## Band gap on the k-point mesh and maximum atomic spin moment of crystals that contain lead

This table contains 18 crystals that contain lead with their band gap on the k-point mesh and maximum atomic spin moment, calculated with r2SCAN in VASP 6.6.1. All structures had been relaxed beforehand using PBE+U. Gaps under 0.1 eV are given as zero. Mean atomic masses are obtained from the formulas and are independent of the calculations.

```
crystal,gap on the k-point mesh (eV),mean atomic mass (u),max. spin moment of an atom (μB)
Co4Pb2O9F2 (C2/m),0.00,49,2.4
V2Fe7Pb4O17 (P1),0.00,53,4.1
ZrMn4Pb5O15 (Pmm2),0.00,63,2.9
Mn2PbO4 (Ama2),0.00,54,3.8
CrPb2O4 (I4_1/acd),0.00,76,2.4
CrFePbO5 (C2/m),0.36,49,3.6
La3FePbO8 (Cmcm),0.57,62,3.9
Ni6PbO8 (I4/m),0.75,46,0.0
CoPbF5 (P2_1/c),1.05,52,3.2
CoPbBO4 (Pnma),1.11,49,0.0
Ni3Sn4PbO12 (Im-3),1.37,53,1.7
Fe2PbF8 (I422),1.59,43,4.3
CoPbF4 (I4/mcm),1.74,57,2.8
CoPb2F6 (Cmce),1.76,65,2.8
MnPbCO4 (Pnma),1.79,48,4.5
MnPb2Sb6O18 (R3m),2.27,55,4.6
MgV2Pb3O9 (Cm),2.36,59,0.0
LiCr2PbF9 (C2/c),2.46,38,2.9
```

Similar band gap on the k-point mesh does not imply similar mean atomic mass: CoPb2F6 has 1.76 eV and 65 u, MnPbCO4 has 1.79 eV and 48 u. No clear dependence of mean atomic mass on band gap on the k-point mesh is apparent in these data. Crystals that contain oxygen (13 entries) have a mean band gap on the k-point mesh of 0.81 eV, the others one of 1.72 eV.